For 9 crystals of four elements, the density and mean nearest-neighbour distance were calculated with PET-MAD-S 1.6 using UPET, and the results are given in the table. The mean atomic mass listed in the table is obtained from the formula alone, not from the calculations.

| crystal | structure | density (g/cm³) | mean nearest-neighbour distance (Å) | mean atomic mass (u) |
|---|---|---|---|---|
| Al2In2BN5 | R3m | 5.25 | 1.8325 | 36.44 |
| TiAlIrW | F-43m | 12.58 | 2.6835 | 112.73 |
| ZnAg2GeS4 | I-4 | 4.66 | 2.3285 | 60.25 |
| AlGa3P2N2 | P3m1 | 4.34 | 2.0816 | 40.76 |
| Si4GeSnP8 | Pm | 2.95 | 2.2708 | 39.39 |
| Be2SiSnSb4 | I-4 | 5.16 | 2.5110 | 81.48 |
| ZnCd3SeS3 | P3m1 | 4.86 | 2.5007 | 72.22 |
| AlGaHgO4 | R3m | 7.55 | 1.9587 | 51.61 |
| ZnCd3Te3Se | R3m | 5.63 | 2.6909 | 108.05 |

In most cases, the mean nearest-neighbour distance is larger where the mean atomic mass is higher. The tendency does not hold for AlGaHgO4 and Si4GeSnP8. With a mean atomic mass of 51.61 u, AlGaHgO4 exceeds Si4GeSnP8 (39.39 u), but its mean nearest-neighbour distance, 1.9587 Å, is smaller than that of Si4GeSnP8, 2.2708 Å. The largest mean nearest-neighbour distance in the table is found for ZnCd3Te3Se (2.6909 Å), and the smallest mean nearest-neighbour distance for Al2In2BN5 (1.8325 Å).